## A table of maximum atomic spin moment and distance to the site's neighbours for chromium-doped crystals

Calculations with PBEsol, carried out in the unnamed code, give the maximum atomic spin moment and distance to the site's neighbours of the 12 chromium-doped crystals listed below.

| crystal | crystal structure | defect | max. spin moment of an atom (μB) | mean distance to neighbours (Å) |
|---|---|---|---|---|
| Ti | hcp | Cr-doped, cell of 36 atoms | 2.3 | 2.83 |
| CuInS2 | I-42d | Cr-doped, cell of 40 atoms | 3.6 | 2.38 |
| SiO2 | P4_2/mnm | Cr-doped, cell of 48 atoms | 1.7 | 1.87 |
| ZnSnP2 | I-42d | Cr-doped, cell of 32 atoms | 1.9 | 2.28 |
| Mn3Cd2Te5 | R3m | Cr-doped, cell of 30 atoms | 4.3 | 2.71 |
| Cu | fcc | Cr-doped, cell of 27 atoms | 3.1 | 2.54 |
| GaN | zinc blende | Cr-doped, cell of 54 atoms | 2.2 | 1.93 |
| Ta2O5 | Cmmm | Cr-doped, cell of 28 atoms | 0.8 | 1.88 |
| HfWN2 | P-6m2 | Cr-doped, cell of 36 atoms | 0.6 | 2.14 |
| GaP | zinc blende | Cr-doped, cell of 54 atoms | 2.6 | 2.31 |
| Ba2RuSnO6 | P4/mmm | Cr-doped, cell of 40 atoms | 1.8 | 1.95 |
| CdS | zinc blende | Cr-doped, cell of 32 atoms | 3.2 | 2.35 |

On the whole, a larger maximum atomic spin moment goes with a larger distance to the site's neighbours in this table. Compared with Cr-doped Ti, Cr-doped CuInS2 has the larger maximum atomic spin moment (3.6 μB against 2.3 μB). Even so, its distance to the site's neighbours is smaller: 2.38 Å against 2.83 Å. Of all the entries, Cr-doped Ti reaches the largest distance to the site's neighbours and Cr-doped SiO2 the smallest distance to the site's neighbours, at 2.83 Å and 1.87 Å respectively.